Here you will find 11 crystals that contain boron, each with its volume per atom, Poisson's ratio, transverse speed of sound and estimated Vickers hardness. None of these values are measured. They come from PET-OMAD-S calculations run in UPET 0.3.1. Keep in mind that these calculations say nothing about whether each crystal can be made. Some have never been made and exist only on paper.

| crystal | structure | volume per atom (Å³) | Poisson's ratio | transverse speed of sound (km/s) | estimated Vickers hardness (GPa) |
|---|---|---|---|---|---|
| Al2GaInB2Sb6 | C2 | 25.69 | 0.29 | 2.32 | 4.32 |
| In4BP5 | Cm | 21.98 | 0.29 | 2.73 | 5.32 |
| In3BAs2P2 | Pmm2 | 22.49 | 0.29 | 2.53 | 5.04 |
| Al5B2P7 | R3m | 17.86 | 0.28 | 4.44 | 7.38 |
| Ga3BAs4 | P-43m | 20.13 | 0.26 | 2.81 | 6.39 |
| GaBP2 | P3m1 | 15.51 | 0.25 | 4.15 | 9.92 |
| Al5BN6 | P31m | 9.61 | 0.24 | 6.39 | 20.42 |
| AlB4Sb3As2 | Imm2 | 17.79 | 0.24 | 3.34 | 9.21 |
| Ga2BP3 | Cc | 16.71 | 0.24 | 3.98 | 9.64 |
| AlB5N6 | P31m | 6.55 | 0.18 | 8.76 | 40.39 |
| BP | wurtzite | 11.56 | 0.17 | 6.77 | 20.77 |

Of the crystals listed, Al2GaInB2Sb6 has the largest volume per atom (25.69 Å³) and AlB5N6 the smallest (6.55 Å³). The estimated Vickers hardness and the volume per atom mostly move in opposite directions: a higher estimated Vickers hardness usually comes with a smaller volume per atom. BP and Al5BN6 go against this tendency. BP has the higher estimated Vickers hardness of the two (20.77 GPa against 20.42 GPa), yet its volume per atom (11.56 Å³) is larger than that of Al5BN6 (9.61 Å³). The 3 crystals that contain indium have a mean volume per atom of 23.39 Å³. The others have a mean of 14.46 Å³.